Table of band gap, electron affinity and ionisation energy for films that contain copper

HSE03 calculations in VASP give the band gap, electron affinity and ionisation energy of the 8 films that contain copper listed here. The structures were relaxed beforehand with PBEsol.

\begin{tabular}{lrrrrr}
\hline
crystal & crystal structure & film & band gap (eV) & electron affinity (eV) & ionisation energy (eV) \\
\hline
LaCuSeO(100) & P4/nmm & 8.0 Å & 2.27 & 1.861 & 4.13 \\
CuH(10-10) & wurtzite & 12.2 Å & 1.21 & 3.770 & 4.98 \\
CuI(110) & zinc blende & 14.7 Å & 2.65 & 2.782 & 5.43 \\
Cu2SnS3(010) & Cc & 17.1 Å & 0.65 & 4.824 & 5.47 \\
Cu2O(111) & Pn-3m & 7.3 Å & 1.69 & 3.861 & 5.55 \\
AlGaCu2O4(10-10) & P-3m1 & 12.6 Å & 2.10 & 3.546 & 5.65 \\
GaCu2BSe4(100) & I-4 & 10.8 Å & 0.72 & 4.994 & 5.71 \\
AlCuSe2(110) & I-42d & 7.9 Å & 2.13 & 3.867 & 6.00 \\
\hline
\end{tabular}

Ionisation energy and electron affinity tend to rise together, with a higher ionisation energy mostly paired with a larger electron affinity. Compare AlGaCu2O4(10-10) with Cu2SnS3(010): ionisation energy 5.65 eV against 5.47 eV, electron affinity 3.546 eV against 4.824 eV. The ionisation energy of AlGaCu2O4(10-10) is higher, and still its electron affinity is smaller. For AlGaCu2O4(10-10), ionisation energy 5.65 eV and electron affinity 3.546 eV, for GaCu2BSe4(100), 5.71 eV and 4.994 eV: close in ionisation energy, clearly apart in electron affinity.